Listed below are the transverse speed of sound, shear modulus, minimum optical phonon frequency and bulk modulus of 10 crystals of space group Pnma. All values were obtained from calculations with PET-OMAD-S in UPET 0.3.1.

```
crystal   transverse speed of sound (km/s)  shear modulus (GPa)  min. optical phonon at Γ (cm⁻¹)  bulk modulus (GPa)
TaPtSi                                 2.2                69.42                            72.09              214.05
HfRuSi                                 2.8                88.06                            88.33              186.70
TiB                                    5.9               163.26                           253.50              186.15
HfNiSi                                 3.1                99.91                           108.84              170.42
ZrMoSi                                 3.8               106.49                           134.41              170.18
ZrPdSi                                 3.3                86.40                           112.87              155.80
TiCu                                   2.6                46.60                            35.40              129.67
Sc2PbTe4                               1.8                21.19                            22.47               42.20
TiO2                                   3.1                25.47                            49.73               33.68
K2S3                                   1.9                 8.31                            36.03               17.77
```

In this set, the minimum optical phonon frequency is highest for TiB and lowest for Sc2PbTe4, with values of 253.50 cm⁻¹ and 22.47 cm⁻¹. As a rule, the crystals with the higher shear modulus are also those with the higher minimum optical phonon frequency. HfRuSi and ZrPdSi run against this tendency. Although HfRuSi has the higher shear modulus (88.06 GPa, compared with 86.40 GPa for ZrPdSi), its minimum optical phonon frequency of 88.33 cm⁻¹ is lower than the 112.87 cm⁻¹ of ZrPdSi.